Using GPAW 26.7.0 with PBE, the electron affinity, ionisation energy and surface energy relative to the bulk and H2 of 6 films that contain tin were calculated, and they are listed in the following table.

| crystal | crystal structure | film | electron affinity (eV) | ionisation energy (eV) | surface energy against bulk and H2 (J/m²) |
|---|---|---|---|---|---|
| Si3Sn(11-20) | R3m | 10.2 Å, H-capped | 3.6 | 4.6 | 0.09 |
| SiSn(11-20) | P3m1 | 6.4 Å, H-capped | 3.5 | 4.8 | 0.12 |
| Si2Ge3Sn(010) | Imm2 | 18.4 Å, H-capped | 3.8 | 4.2 | 0.24 |
| SiGe2Sn(100) | C2/m | 20.5 Å, H-capped | 4.3 | 4.3 | 0.28 |
| SiGeSn(010) | Cm | 8.4 Å, H-capped | 3.5 | 4.7 | 0.28 |
| GeSn(110) | zinc blende | 8.8 Å, H-capped | 4.0 | 4.5 | 0.42 |

SiSn(11-20) has the highest ionisation energy in the table, 4.8 eV, and Si2Ge3Sn(010) has the lowest, 4.2 eV. Crystals with a higher ionisation energy mostly have a smaller electron affinity. An exception is SiGe2Sn(100), whose ionisation energy of 4.3 eV is higher than that of Si2Ge3Sn(010) (4.2 eV), while its electron affinity, 4.3 eV, is larger than that of Si2Ge3Sn(010), 3.8 eV.